# Crystals that contain oxygen, calculated net spin moment per atom and degree of spin polarisation near the Fermi level

This table holds calculated net spin moment per atom and degree of spin polarisation near the Fermi level of 9 crystals that contain oxygen. Method: BLYP, program: SIESTA.

```
crystal    structure  net moment per atom (μB)  degree of spin polarisation (%)
NbVO4           Cmmm                     0.317                               85
TiVO4           Cmmm                     0.166                              100
VO2         P4_2/mnm                     0.333                               99
HfVO4           Cmmm                     0.167                              100
Mn3CrO6           R3                     0.300                               99
Mn2CoSnO6         R3                     0.900                              100
Mn2FeSnO6         R3                     1.191                               65
V3CrO6            R3                     0.123                               14
TiHClO          Pmm2                     0.400                               41
```

Mn3CrO6 and Mn2CoSnO6 have nearly the same degree of spin polarisation near the Fermi level, 99 % and 100 %, but their net spin moment per atom differs clearly: 0.300 μB against 0.900 μB. The net spin moment per atom does not follow the degree of spin polarisation near the Fermi level in any clear way here.